### Calculated band gap on the k-point mesh and maximum atomic spin moment of crystals that contain oxygen

The following 17 crystals that contain oxygen are shown with band gap on the k-point mesh and maximum atomic spin moment. The calculations used PBE+U and were run in VASP. A gap below 0.1 eV counts as zero.

```
crystal       structure  gap on the k-point mesh (eV)  max. spin moment of an atom (μB)
Fe2SO4           P2_1/c                          3.66                              3.75
Rb3Ti7VO17           Cm                          1.37                              1.85
Mg2V3O8            P31c                          1.79                              1.03
Na2NiO2F          P-3m1                          0.00                              1.48
Li3Ti4Cr2O13       C2/m                          0.00                              2.64
LiCrGe3O8            Pc                          2.10                              2.91
V2S2O11            C2/c                          2.02                              0.00
V3Fe2NiO8            Cm                          1.23                              4.24
EuLu2ZnO5        I4/mcm                          1.70                              6.73
MnZn2Bi2O8       P2_1/c                          0.00                              3.25
Ba2Sr2Mn3O10     I4/mmm                          0.00                              3.38
Ba2MnIn2O6       I4/mmm                          0.00                              4.15
Li4Ni3O3F4       I4/mmm                          3.73                              1.75
K2V9O19            C2/m                          0.00                              1.38
Rb2Co2Bi2O7        C2/m                          1.30                              2.94
Mn2Co3O8           Cmce                          0.00                              4.28
Y2ZnCrO6         P2_1/c                          1.19                              2.09
```

The band gap on the k-point mesh does not follow the maximum atomic spin moment in any clear way.